Nitrogen-doped crystals: substitution energy and density of states near the Fermi level

The following table gives the substitution energy and density of states near the Fermi level for 15 nitrogen-doped crystals. The values are results of PBEsol calculations run in Quantum ESPRESSO 7.5.

```
crystal      crystal structure                     defect  substitution energy (eV)  DOS within 0.4 eV of the Fermi level (states/eV per atom)
LiInO                   P4/mmm  N-doped, cell of 24 atoms                     4.250                                                       0.22
VO2                   P4_2/mnm  N-doped, cell of 24 atoms                     3.124                                                       0.54
Ba2TiTaO6               P4/mmm  N-doped, cell of 30 atoms                     3.114                                                       0.18
LaB6                     Pm-3m  N-doped, cell of 28 atoms                     2.370                                                       0.16
TiRu3O8                   Cmmm  N-doped, cell of 24 atoms                     1.749                                                       0.57
IrO2                  P4_2/mnm  N-doped, cell of 24 atoms                     1.654                                                       0.44
Li4RhH4                   I4/m  N-doped, cell of 36 atoms                     0.067                                                       0.13
Si4PbC5                   P3m1  N-doped, cell of 30 atoms                    -0.501                                                       0.07
Si5C                     I-4m2  N-doped, cell of 30 atoms                    -0.640                                                       0.14
Si3Ge2Sn2C3               P3m1  N-doped, cell of 30 atoms                    -0.673                                                       0.14
Mo2C                     P-31m  N-doped, cell of 27 atoms                    -0.885                                                       0.66
Al2Mo3C                 P4_132  N-doped, cell of 24 atoms                    -0.896                                                       0.69
Zr2InC                P6_3/mmc  N-doped, cell of 32 atoms                    -2.070                                                       0.32
ZrC                  rock salt  N-doped, cell of 32 atoms                    -2.443                                                       0.16
Al3InC3                  P-6m2  N-doped, cell of 28 atoms                    -2.944                                                       0.23
```

The highest density of states near the Fermi level in the table belongs to N-doped Al2Mo3C (0.69 states/eV per atom), whereas the lowest density of states near the Fermi level is found for N-doped Si4PbC5 (0.07 states/eV per atom). Within this set, the density of states near the Fermi level shows no evident dependence on the substitution energy.

A similar substitution energy does not imply a similar density of states near the Fermi level. For N-doped VO2 and N-doped Ba2TiTaO6, the substitution energy is 3.124 eV and 3.114 eV, respectively, while the density of states near the Fermi level is 0.54 states/eV per atom and 0.18 states/eV per atom. Separating out the 3 crystals that contain silicon gives a mean density of states near the Fermi level of 0.12 states/eV per atom for this subset and 0.36 states/eV per atom for the others.

The defects are neutral, and their energies are for atoms exchanged with the pure elements.